### Table of minimum direct gap and mean nearest-neighbour distance: crystals that contain carbon

The table gives minimum direct gap and mean nearest-neighbour distance for 12 crystals that contain carbon, calculated with PBE in GPAW. Mean atomic mass is taken from the formula rather than calculated.

| crystal | structure | minimum direct gap (eV) | mean nearest-neighbour distance (Å) | mean atomic mass (u) |
|---|---|---|---|---|
| CO2 | I-4m2 | 7.968 | 1.40 | 14.7 |
| CaCdC2O6 | R-3 | 4.156 | 1.51 | 27.3 |
| TiSiCO6 | P2 | 3.700 | 1.52 | 20.4 |
| Ti2CO6 | C222 | 3.120 | 1.58 | 22.6 |
| SiC2 | P3m1 | 2.832 | 1.73 | 17.4 |
| LiC | Immm | 3.569 | 1.73 | 9.5 |
| SiC | P-6m2 | 2.735 | 1.77 | 20.0 |
| ZrSi7C8 | P3m1 | 1.023 | 1.92 | 24.0 |
| K2PdC2 | P-3m1 | 1.429 | 2.12 | 41.7 |
| Cs2PtC2 | P-3m1 | 1.306 | 2.25 | 97.0 |
| Cs2PdC2 | P-3m1 | 1.719 | 2.26 | 79.3 |
| Na4PbTeC | R3m | 1.034 | 2.67 | 62.7 |

At the top of the range in minimum direct gap stands CO2, with 7.968 eV. At the bottom stands ZrSi7C8, with 1.023 eV. A larger mean nearest-neighbour distance tends to go with a smaller minimum direct gap, though not in every case. Cs2PdC2 goes against this. Its mean nearest-neighbour distance is larger than that of ZrSi7C8 (2.26 Å against 1.92 Å), yet its minimum direct gap is larger (1.719 eV against 1.023 eV).

Some of these crystals exist only on paper. Calculations of this sort do not show whether they can all be made.